For 12 crystals of space group Fm-3m that contain oxygen, the lattice parameter a and density are given in the following table. The values were obtained from calculations with PET-OMat-S in UPET. It should be kept in mind that the mean atomic mass follows from the formula and is not a result of the calculations.

| crystal | mean atomic mass (u) | a (Å) | density (g/cm³) |
|---|---|---|---|
| Li2NbBiO6 | 41.2 | 8.1566 | 5.0 |
| BaCaMn2O6 | 38.3 | 7.8276 | 5.3 |
| BaSrMn2O6 | 43.1 | 7.9011 | 5.8 |
| La2TiVO6 | 47.3 | 7.9353 | 6.3 |
| La2CrFeO6 | 48.2 | 7.8757 | 6.5 |
| Ba2ScTaO6 | 59.7 | 8.3152 | 6.9 |
| Ba2MgReO6 | 58.1 | 8.1796 | 7.1 |
| Ba2ZrPbO6 | 66.9 | 8.5721 | 7.1 |
| Ba2HgTeO6 | 69.9 | 8.5769 | 7.4 |
| Ba2TaBiO6 | 76.1 | 8.6863 | 7.7 |
| CoWPb2O6 | 75.3 | 8.0838 | 9.5 |
| TaFePb2O6 | 74.7 | 7.9716 | 9.8 |

The largest lattice parameter a in the table is found for Ba2TaBiO6 (8.6863 Å), and the smallest lattice parameter a for BaCaMn2O6 (7.8276 Å). In general, the lattice parameter a tends to be larger where the mean atomic mass is higher. This is a tendency, not a strict rule. Not all crystals follow the trend, as La2CrFeO6 and Li2NbBiO6 show. The mean atomic mass is higher for La2CrFeO6 (48.2 u versus 41.2 u), but the lattice parameter a of La2CrFeO6, 7.8757 Å, is smaller than that of Li2NbBiO6, 8.1566 Å. A further exception is found for CoWPb2O6 and Ba2ScTaO6. The higher mean atomic mass is held by CoWPb2O6 (75.3 u against 59.7 u), yet its lattice parameter a is smaller: 8.0838 Å compared with 8.3152 Å for Ba2ScTaO6. A mean lattice parameter a of 8.2941 Å is found for the 7 crystals that contain barium, and one of 8.0046 Å for all the others.

Some of the crystals considered here exist only on paper, and calculations of this kind cannot show whether all of them can be made.